The following values of the densities of states near the Fermi level refer to 7 crystals that contain tin and were obtained from optB88-vdW calculations performed with CP2K. Relaxation of the crystal structures had been carried out beforehand with r2SCAN+rVV10. The mean atomic mass is included for reference. It is derived from the composition, not calculated.

```
crystal	DOS within 0.2 eV of the Fermi level (states/eV per atom)	mean atomic mass (u)
SiSnC2 (Pmm2)	0.324	42.70
CuSn3O4 (P4mm)	0.202	60.46
Sn2CS2 (I4/mmm)	0.275	62.71
GeSnC (P-3m1)	0.114	67.78
WSnS4 (P3m1)	0.234	71.80
WSnSe4 (P3m1)	0.275	103.07
WSnTe4 (P3m1)	0.522	135.49
```

For this set of crystals, knowing the mean atomic mass gives little indication of the density of states near the Fermi level. Going down the group in the series WSnS4 0.234 states/eV per atom, WSnSe4 0.275 states/eV per atom, WSnTe4 0.522 states/eV per atom, the density of states near the Fermi level rises at each step.